**Exercise: mean nearest-neighbour distance and density for a set of crystals that contain iridium**

The mean nearest-neighbour distance and density of 15 crystals that contain iridium appear in the table that follows. They come from calculations with MACE-MPA-0, carried out in MACE. The mean atomic mass listed here is fixed by the formula and is not part of the computed data.

| crystal | mean nearest-neighbour distance (Å) | density (g/cm³) | mean atomic mass (u) |
|---|---|---|---|
| IrO2 (Pa-3) | 2.029 | 12.19 | 74.74 |
| Lu2CoIrC2 (Pmmm) | 2.043 | 11.60 | 104.19 |
| CdHgIr2O6 (Amm2) | 2.095 | 10.80 | 79.34 |
| CoIrSi2 (P2_1) | 2.356 | 10.53 | 76.83 |
| Al4CoIr (Cmmm) | 2.485 | 6.22 | 59.85 |
| CoIr (P-3m1) | 2.523 | 16.02 | 125.58 |
| Al8Cu3Ir (C222) | 2.556 | 5.46 | 49.89 |
| Al8Cu2PtIr (C222) | 2.574 | 6.53 | 60.85 |
| Ni2AuIr (Pmmm) | 2.578 | 15.45 | 126.64 |
| TiAlRhIr (P4mm) | 2.621 | 10.74 | 92.49 |
| MnIrSb (half-Heusler) | 2.646 | 10.74 | 122.97 |
| Ta3Ir (Pm-3n) | 2.647 | 17.96 | 183.77 |
| Ir3Ru4Re (P3m1) | 2.670 | 17.05 | 145.89 |
| IrSn (NiAs type) | 2.721 | 12.94 | 155.47 |
| LaIr2 (cubic Laves) | 2.898 | 14.93 | 174.45 |

The mean atomic mass and the density broadly rise together: the crystals with a higher mean atomic mass are, for the most part, those with a higher density. This does not hold for every pair. Although the mean atomic mass of MnIrSb (122.97 u) is higher than that of IrO2 (74.74 u), the density of MnIrSb is lower: 10.74 g/cm³ against 12.19 g/cm³.

Even with its heavier atoms, MnIrSb is less dense than IrO2. This is explained entirely by the volume per atom, 19.0 Å³ for MnIrSb compared with 10.2 Å³ for IrO2, because density equals mean atomic mass over volume per atom. If we group together the 4 crystals that contain aluminium, their densities average 7.24 g/cm³. The other crystals average 13.66 g/cm³.